Calculated values of density, volume per atom and net spin moment per atom for 10 crystals of three elements follow. Method: PBEsol. Program: VASP. Mean atomic masses follow from the formulas, not from the calculations.

| crystal | structure | density (g/cm³) | volume per atom (Å³) | mean atomic mass (u) | net moment per atom (μB) |
|---|---|---|---|---|---|
| Fe2PdPt | P4/mmm | 12.93 | 13.26 | 103.3 | 1.6 |
| Co2SiO4 | spinel | 5.33 | 9.34 | 30.0 | 0.9 |
| Co7Au2Sn3 | P3m1 | 11.41 | 14.10 | 96.9 | 0.7 |
| Mn2CoSi | F-43m | 7.66 | 10.68 | 49.2 | 0.7 |
| FeSeO4 | Cmcm | 5.12 | 10.75 | 33.1 | 0.3 |
| CeAlSn | I4_1md | 6.37 | 24.84 | 95.3 | 0.3 |
| MnCoS | P4/nmm | 6.08 | 13.29 | 48.6 | 1.3 |
| CeCuSn | P6_3mc | 8.12 | 21.97 | 107.5 | 0.3 |
| MnFe3Ni4 | P2/m | 8.82 | 10.76 | 57.2 | 1.5 |
| MgCuO2 | Pmc2_1 | 4.29 | 11.60 | 30.0 | 0.2 |

Where the volume per atom is larger, the mean atomic mass is mostly higher as well. MgCuO2 is an exception: its volume per atom is larger than that of Mn2CoSi (11.60 Å³ against 10.68 Å³), yet its mean atomic mass is lower (30.0 u against 49.2 u). Another exception concerns CeAlSn, whose volume per atom of 24.84 Å³ is larger than the 13.26 Å³ of Fe2PdPt, but whose mean atomic mass of 95.3 u is lower than the 103.3 u of Fe2PdPt.